Calculated birefringence, volume per atom and refractive index of 10 crystals that contain iodine are collected in the table. All values were obtained with PBE+D3(BJ) in VASP.

| crystal | structure | birefringence, extraordinary less ordinary index | volume per atom (Å³) | long-wavelength refractive index |
|---|---|---|---|---|
| Sb2I3Cl3 | P31m | -0.469 | 35.15 | 2.410 |
| ScI3 | P-31m | -0.229 | 36.95 | 2.366 |
| MgI2 | CdI2 type | -0.115 | 33.49 | 2.089 |
| Mg4I7Br | P3m1 | -0.114 | 32.72 | 2.058 |
| Be2PI | P3m1 | -0.067 | 19.65 | 2.551 |
| BaI2 | P-62m | -0.035 | 40.81 | 2.130 |
| LiI | rock salt | 0.000 | 25.18 | 2.081 |
| CsI | CsCl type | 0.000 | 47.58 | 1.830 |
| Li2ICl | P4mm | 0.061 | 22.33 | 1.868 |
| NaI | P6_3/mmc | 0.074 | 39.37 | 1.691 |

Values of the birefringence lie between -0.469, for Sb2I3Cl3, and 0.074, for NaI. A higher refractive index is, in most cases, accompanied by a lower birefringence. Compared with ScI3, Be2PI has a higher refractive index (2.551 against 2.366) but a higher birefringence (-0.067 against -0.229), contrary to the trend.